## Calculated band gap, ionisation energy and electron affinity of films that contain tellurium

The table below gathers 17 films that contain tellurium and gives their band gap, ionisation energy and electron affinity, all calculated with PBE0@PBE in GPAW. These calculations started from structures already relaxed with PBE.

```
crystal          crystal structure                     film  band gap (eV)  ionisation energy (eV)  electron affinity (eV)
KNaTe(001)                    Pnma                    4.7 Å            3.2                    4.10                    0.90
Ge2PbTe3(11-20)                  –  13 Å, Pb at the surface            1.5                    4.75                    3.28
SrCaTeS(11-20)                 R3m                    8.8 Å            3.5                    5.30                    1.80
CdGe2Te3(11-20)                  –  13 Å, Cd at the surface            1.5                    5.30                    3.81
Ge2SnTe2S(010)                  Cm                    6.3 Å            1.6                    5.30                    3.72
GeTe(11-20)                      –  13 Å, Ge at the surface            1.6                    5.32                    3.70
Pb6Te2SeS3(110)               P2/m                   11.5 Å            1.7                    5.41                    3.72
SnPbTeS(11-20)                 R3m                    4.4 Å            2.4                    5.43                    3.01
Ge5Te3SeS(010)                  Cm                    8.2 Å            1.9                    5.48                    3.55
Na2Te(010)                    Pnma                    7.2 Å            3.0                    5.48                    2.45
Ga4TeSe5(010)                    –  12 Å, Te at the surface            2.7                    6.17                    3.48
ZnCdTe2(11-20)                 R3m                    4.5 Å            3.6                    6.30                    2.75
ZnTe(10-10)               wurtzite                    3.8 Å            3.7                    6.36                    2.70
BeCdTeSe(11-20)               P3m1                   10.4 Å            3.1                    6.39                    3.30
MgTe(10-10)                 P6_3mc                    8.0 Å            3.4                    6.51                    3.07
Zn3TeSeS(11-20)               P3m1                    6.1 Å            3.5                    6.62                    3.11
Zn2TeSe(11-20)                 R3m                    4.2 Å            3.9                    6.63                    2.68
```

- As a rule, crystals with a larger band gap here also have a higher ionisation energy, though the pattern is not without exceptions.
- Not every crystal follows suit. Although KNaTe(001) exceeds Pb6Te2SeS3(110) in band gap, with 3.2 eV against 1.7 eV, its ionisation energy of 4.10 eV is lower than that of Pb6Te2SeS3(110), which is 5.41 eV.
- Taken as a group, the 4 crystals that contain zinc reach an average ionisation energy of 6.48 eV, whereas the rest average 5.46 eV.